**Table of densities for crystals of space group P4/nmm**

The following table gathers 14 crystals of space group P4/nmm, together with their densities as calculated at the PBE level in VASP 6.6.1. The mean atomic mass is included for comparison. It follows from the formula rather than from any calculation.

| crystal | density (g/cm³) | mean atomic mass (u) |
|---|---|---|
| LaHS | 5.25 | 57.3 |
| WO3 | 6.71 | 58.0 |
| DyClO | 6.83 | 71.3 |
| SrPd2As2 | 7.32 | 90.1 |
| Cu2Sb | 8.27 | 83.0 |
| LaAgPbSb | 8.67 | 143.9 |
| InFe2Co4Ge | 8.82 | 66.9 |
| ZrTaN | 10.63 | 95.4 |
| LuN | 10.67 | 94.5 |
| LaIr2Si2 | 10.81 | 115.9 |
| Ta2Se | 12.01 | 147.0 |
| TaMo | 13.60 | 138.4 |
| CuPt | 15.52 | 129.3 |
| NiPt | 15.75 | 126.9 |

On the whole, the mean atomic mass rises along with the density: where the density is higher, the mean atomic mass is usually higher too. Not every pair follows the trend. Compare LaIr2Si2 and LaAgPbSb: the density is 10.81 g/cm³ for LaIr2Si2 and 8.67 g/cm³ for LaAgPbSb, while the mean atomic mass is 115.9 u and 143.9 u, so here the mean atomic mass is lower for the crystal whose density is higher. For LaAgPbSb, the heavier atoms are outweighed by the room they take up, with a volume per atom of 27.6 Å³ against 17.8 Å³ for LaIr2Si2. Dividing mass by volume per atom then gives LaAgPbSb the lower density. Another counterexample is found in InFe2Co4Ge and SrPd2As2, since InFe2Co4Ge has the higher density of the two (8.82 g/cm³, compared with 7.32 g/cm³ for SrPd2As2) and yet its mean atomic mass, 66.9 u, is lower than the 90.1 u of SrPd2As2. Why is SrPd2As2 less dense than InFe2Co4Ge despite its heavier atoms? Its atoms each take up 20.4 Å³, whereas those of InFe2Co4Ge need only 12.6 Å³, and since density equals mean atomic mass over volume per atom, that is what decides the comparison. Compare LaAgPbSb and InFe2Co4Ge: their density is almost the same (8.67 g/cm³ and 8.82 g/cm³), but their mean atomic mass clearly differs, 143.9 u against 66.9 u. PBE usually gives volumes slightly larger than measured ones, and so densities that are slightly too low.